The table lists the formation energies of 12 crystals that contain tungsten, calculated with PBE in GPAW. Unlike the other columns, the mean atomic mass was not calculated but taken from the formula.

```json
[
  {"crystal": "WAs", "structure": "wurtzite", "formation energy (eV/atom)": 0.451, "mean atomic mass (u)": 129.4},
  {"crystal": "NbW", "structure": "I4_1/amd", "formation energy (eV/atom)": -0.051, "mean atomic mass (u)": 138.4},
  {"crystal": "TaWB4", "structure": "P-6m2", "formation energy (eV/atom)": -0.502, "mean atomic mass (u)": 68.0},
  {"crystal": "CrWTeO9", "structure": "P3m1", "formation energy (eV/atom)": -1.318, "mean atomic mass (u)": 42.3},
  {"crystal": "W3MoO12", "structure": "P4", "formation energy (eV/atom)": -2.095, "mean atomic mass (u)": 52.5},
  {"crystal": "Nb2WCN2", "structure": "Cm", "formation energy (eV/atom)": -0.765, "mean atomic mass (u)": 68.3},
  {"crystal": "ZrWSi2Ge2", "structure": "Amm2", "formation energy (eV/atom)": -0.215, "mean atomic mass (u)": 79.4},
  {"crystal": "WS3", "structure": "P6/mmm", "formation energy (eV/atom)": -0.064, "mean atomic mass (u)": 70.0},
  {"crystal": "TaW2MoN4", "structure": "P3m1", "formation energy (eV/atom)": -0.486, "mean atomic mass (u)": 87.6},
  {"crystal": "ZrWO4", "structure": "Pc", "formation energy (eV/atom)": -2.474, "mean atomic mass (u)": 56.5},
  {"crystal": "TiWSe5", "structure": "I4mm", "formation energy (eV/atom)": -0.200, "mean atomic mass (u)": 89.5},
  {"crystal": "WGeO5", "structure": "Pmma", "formation energy (eV/atom)": -1.685, "mean atomic mass (u)": 48.1}
]
```

The formation energy is highest for WAs and lowest for ZrWO4. Crystals with a higher mean atomic mass tend to have a higher formation energy as well. ZrWO4 and CrWTeO9 run against this tendency. ZrWO4 has the higher mean atomic mass of the two (56.5 u against 42.3 u), yet its formation energy is lower (-2.474 eV/atom against -1.318 eV/atom). The comparison of TaW2MoN4 with WS3 also departs from the tendency. The mean atomic mass is 87.6 u for TaW2MoN4 and 70.0 u for WS3, so it is higher for TaW2MoN4. The formation energy of TaW2MoN4, -0.486 eV/atom, is nonetheless lower than the -0.064 eV/atom obtained for WS3. Separating the 4 crystals that contain oxygen from the rest gives mean formation energy values of -1.893 eV/atom and -0.229 eV/atom, respectively. Calculations such as these cannot show whether every crystal in the set can be made. Some are known only on paper.